## Films that contain titanium: ionisation energy, mean nearest-neighbour distance and electron affinity

Calculated with PBEsol in Quantum ESPRESSO, the ionisation energy, mean nearest-neighbour distance and electron affinity of 10 films that contain titanium are listed here.

```
crystal           crystal structure    film  ionisation energy (eV)  mean nearest-neighbour distance (Å)  electron affinity (eV)
Ti2O3(100)                     Pnma   3.9 Å                    4.47                               1.9450                   4.090
CaTiO3(001)                    Pnma   8.0 Å                    6.15                               1.9574                   3.854
HfTiO4(100)                   I-4m2   5.8 Å                    6.64                               1.8884                   4.059
CdTiO3(10-11)                   R-3  17.4 Å                    6.26                               1.9265                   3.499
TiGeO4(010)                    Cmmm   9.6 Å                    7.47                               1.8804                   6.700
ZrTiPb2O6(010)                 Amm2   4.0 Å                    5.00                               1.9791                   3.666
TiO2(110)                  P4_2/mnm  13.0 Å                    7.44                               1.8635                   5.345
Li2TiF6(001)               P4_2/mnm  17.8 Å                    8.33                               1.8909                   3.623
MgTiIn2N4(11-20)              P-6m2   8.8 Å                    4.45                               2.0094                   4.051
ZrTiO4(001)                  I4_1/a  10.4 Å                    7.39                               1.8836                   4.306
```

Broadly, ionisation energy falls as mean nearest-neighbour distance rises. The tendency fails for Li2TiF6(001) and TiO2(110): mean nearest-neighbour distance 1.8909 Å against 1.8635 Å, ionisation energy 8.33 eV against 7.44 eV. The crystal with the larger mean nearest-neighbour distance, Li2TiF6(001), has the higher ionisation energy. HfTiO4(100) and Li2TiF6(001) match in mean nearest-neighbour distance (1.8884 Å against 1.8909 Å) but not in ionisation energy (6.64 eV against 8.33 eV).